The table lists maximum shift of a host atom and maximum gap near the Fermi level for 16 hydrogen interstitials in crystals that contain oxygen, calculated with PBE in the unnamed plane-wave code.

| crystal | crystal structure | defect | max. shift of a host atom (Å) | max. gap near the Fermi level (eV) |
|---|---|---|---|---|
| ZrHfTi2O8 | P2 | H interstitial, cell of 37 atoms | 0.432 | 2.98 |
| In2CdO4 | spinel | H interstitial, cell of 29 atoms | 0.424 | 0.75 |
| Ti2MnNiO6 | R3 | H interstitial, cell of 41 atoms | 0.200 | 0.47 |
| V2ZnO6 | C2 | H interstitial, cell of 37 atoms | 1.114 | 2.22 |
| InAu7O4 | C2/m | H interstitial, cell of 37 atoms | 0.675 | 0.47 |
| Li2MgMn3O8 | R-3m | H interstitial, cell of 29 atoms | 0.968 | 0.83 |
| YTaO4 | P2/c | H interstitial, cell of 25 atoms | 0.240 | 3.58 |
| LiCoO2 | R-3m | H interstitial, +2% biaxial strain in the (0001) plane, cell of 29 atoms | 0.405 | 0.39 |
| ZnO | zinc blende | H interstitial, cell of 33 atoms | 0.422 | 0.59 |
| CaO | I4/mmm | H interstitial, +3% biaxial strain in the (001) plane, cell of 33 atoms | 0.266 | 3.24 |
| ZrTi3O8 | C222 | H interstitial, cell of 37 atoms | 0.281 | 2.61 |
| HfO2 | P2_1/c | H interstitial, cell of 25 atoms | 0.269 | 4.00 |
| ZrHf3O8 | I-42m | H interstitial, cell of 25 atoms | 0.505 | 3.82 |
| ZrSO | P4/nmm | H interstitial, cell of 49 atoms | 0.101 | 0.81 |
| SiO2 | rutile | H interstitial, cell of 49 atoms | 0.177 | 5.02 |
| WO3 | Cmcm | H interstitial, cell of 33 atoms | 0.012 | 1.03 |

The largest value of maximum shift of a host atom is found for the H interstitial in V2ZnO6, the smallest for the H interstitial in WO3. The two values are 1.114 Å and 0.012 Å. Maximum gap near the Fermi level and maximum shift of a host atom do not follow each other in any evident way here.